Calculations with MS2 in VASP give the maximum gap near the Fermi level and maximum atomic spin moment of the 7 point defects in crystals that contain magnesium listed in the table below. The geometry of each crystal comes from an earlier relaxation with PBE, which is a different method from the one used here.

```
crystal,crystal structure,defect,max. gap near the Fermi level (eV),max. spin moment of an atom (μB)
MgTe,Cmc2_1,"Bi-doped, +1.5% biaxial strain in the (10-10) plane, cell of 32 atoms",1.92,0.417
MgSiO3,Imm2,16.7% Al,4.62,0.105
MgHf2ZnO6,R3,"Hf vacancy (site 1 of 2), cell of 39 atoms",3.40,0.604
MgCdTeS,P3m1,"Cu-doped, +1% biaxial strain in the (0001) plane, cell of 36 atoms",0.57,0.282
MgO2,Pa-3,12.5% Cl,2.26,0.567
Li2MgPbP2O8,P-3,12.5% N,2.39,0.568
MgCO3,R-3c,25% B,4.60,0.285
```

One looks in vain here for a clear link between the maximum atomic spin moment and the maximum gap near the Fermi level. Of all the crystals in the table, MgSiO3 with 16.7% Al has the largest maximum gap near the Fermi level, 4.62 eV, and Cu-doped MgCdTeS the smallest, 0.57 eV.